## Crystals that contain nickel compared by densities of states near the Fermi level

For 10 crystals that contain nickel, we calculated the densities of states near the Fermi level with PBEsol in CP2K 2026.2, and the results are listed in the table. Before these calculations, the structures had been relaxed with r2SCAN, which is not the method used for the values here. Do not confuse the mean atomic mass with the calculated values. It is taken from the formula.

```
crystal              mean atomic mass (u)  DOS within 0.2 eV of the Fermi level (states/eV per atom)
CoNiPdSi6 (Imm2)                       44                                                       0.17
Al3NiCu2 (P-3m1)                       44                                                       0.20
NiPdSiGe (Pmc2_1)                      66                                                       0.26
BaNi3O4 (Cmmm)                         47                                                       0.50
Al5Co2NiIr2 (P2/m)                     70                                                       0.42
Al4CoNi2Pt (P4/mmm)                    60                                                       0.49
Al3NiCuPt (Amm2)                       66                                                       0.32
Al3CoNiCu (Amm2)                       44                                                       0.49
CoNiSiGe (Pmm2)                        55                                                       0.54
NiPdSiGe (P2_1)                        66                                                       0.31
```

If you look for a link between mean atomic mass and density of states near the Fermi level in these data, you will not find a clear one. Of all the crystals listed, CoNiSiGe has the highest density of states near the Fermi level (0.54 states/eV per atom) and CoNiPdSi6 the lowest (0.17 states/eV per atom).